### Mean nearest-neighbour distance and formation energy across crystals of space group Imm2

We calculated the mean nearest-neighbour distance and formation energy of 11 crystals of space group Imm2. The method was LDA, and the runs were done in VASP. One column is different. The mean atomic mass comes from the formula, not from the calculations.

| crystal | mean nearest-neighbour distance (Å) | formation energy (eV/atom) | mean atomic mass (u) |
|---|---|---|---|
| CoNiIrSi6 | 2.31 | -0.563 | 53 |
| BeHg4Te5 | 2.64 | -0.156 | 145 |
| SrCaTa2O6 | 2.09 | -3.265 | 59 |
| YInAg2Au2 | 2.85 | -0.412 | 136 |
| Si2Ge2PbC | 2.11 | 0.304 | 70 |
| Ba2SrCaTi4O12 | 2.04 | -3.544 | 39 |
| Ga2In3Sb3As2 | 2.62 | -0.125 | 100 |
| AlCu9PtIr | 2.51 | -0.073 | 82 |
| Ga3SbAsP | 2.44 | -0.235 | 73 |
| GdScAlN3 | 2.14 | -1.724 | 45 |
| Ti3Al6CuPt2 | 2.65 | -0.625 | 63 |

The formation energy and the mean atomic mass tend to move together. A higher formation energy usually comes with a higher mean atomic mass. There can be exceptions. Not every pair follows this. For Si2Ge2PbC, the formation energy is 0.304 eV/atom, above the -0.412 eV/atom of YInAg2Au2. But the mean atomic mass of Si2Ge2PbC is 70 u, which is lower than the 136 u of YInAg2Au2. Si2Ge2PbC has the highest formation energy here, 0.304 eV/atom. Ba2SrCaTi4O12 has the lowest, -3.544 eV/atom.